A table of net spin moment per atom and density of states near the Fermi level for crystals of space group Pm-3m

Here we have calculated the net spin moment per atom and density of states near the Fermi level for 6 crystals of space group Pm-3m, using LDA (VWN) as the method and FLEUR as the program, and collected the results in a table. For these calculations we started from crystal structures that had been relaxed with PBE. One column needs no calculation at all: the mean atomic mass comes straight from the formula of each crystal.

\begin{tabular}{lrrr}
\hline
crystal & net moment per atom (μB) & DOS within 0.2 eV of the Fermi level (states/eV per atom) & mean atomic mass (u) \\
\hline
Mn3GeC & 0.57 & 0.7 & 49.89 \\
Mn3AsC & 0.53 & 1.0 & 50.35 \\
Fe3RhN & 1.63 & 1.1 & 56.89 \\
HgRu3C & 0.00 & 1.4 & 103.16 \\
Fe4C & 1.58 & 1.1 & 47.08 \\
Fe3HgC & 0.88 & 1.2 & 76.03 \\
\hline
\end{tabular}

- The density of states near the Fermi level and the mean atomic mass generally go up together here: where the density of states near the Fermi level is higher, the mean atomic mass is usually higher too.
- Not every pair follows the trend, however. Fe4C has a higher density of states near the Fermi level than Mn3AsC, with 1.1 states/eV per atom compared with 1.0 states/eV per atom, but its mean atomic mass of 47.08 u is lower than the 50.35 u of Mn3AsC.
- Reading down the column, we find that the density of states near the Fermi level is highest for HgRu3C, at 1.4 states/eV per atom, and lowest for Mn3GeC, at 0.7 states/eV per atom.